# Point defects in crystals that contain indium: outward shift of the neighbours and maximum shift of a host atom

The table lists 11 point defects in crystals that contain indium with their outward shift of the neighbours and maximum shift of a host atom. I calculated all values with PBEsol in VASP 6.6.1.

| crystal | crystal structure | defect | mean outward shift of neighbours (Å) | max. shift of a host atom (Å) |
|---|---|---|---|---|
| In4SbAsP2 | R3m | P vacancy (site 2 of 2), cell of 31 atoms | −0.33 | 1.297 |
| InBP2 | R3m | B vacancy, cell of 27 atoms | −0.27 | 1.801 |
| GaInB2N4 | I-4 | In-on-B antisite (site 2 of 2), cell of 32 atoms | 0.41 | 0.424 |
| InTe | rock salt | In-on-Te antisite, cell of 32 atoms | −0.06 | 0.060 |
| Al5InN6 | P3m1 | In vacancy, cell of 47 atoms | 0.05 | 0.198 |
| GaIn4As5 | R3m | As vacancy (site 5 of 5), cell of 29 atoms | −0.35 | 0.453 |
| VInC2 | R3m | V vacancy, cell of 27 atoms | 0.97 | 3.042 |
| Y2ScInN4 | R3m | In vacancy, cell of 31 atoms | 0.12 | 0.124 |
| Ga2In2AsP3 | R3m | P-on-Ga antisite (site 1 of 2), cell of 32 atoms | −0.04 | 0.156 |
| Al2InB5N8 | I-4m2 | Al-on-B antisite (4-fold site), cell of 32 atoms | 0.19 | 0.199 |
| GaIn4Sb3As2 | R3m | In vacancy (next to 1 As and 3 Sb), cell of 29 atoms | −0.56 | 0.622 |

For maximum shift of a host atom, the range runs from 0.060 Å for the In-on-Te antisite in InTe up to 3.042 Å for the V vacancy in VInC2. Across this table, knowing the maximum shift of a host atom says little about the outward shift of the neighbours. The crystals that contain nitrogen, 4 in number, average 0.236 Å in maximum shift of a host atom, while the rest average 1.062 Å.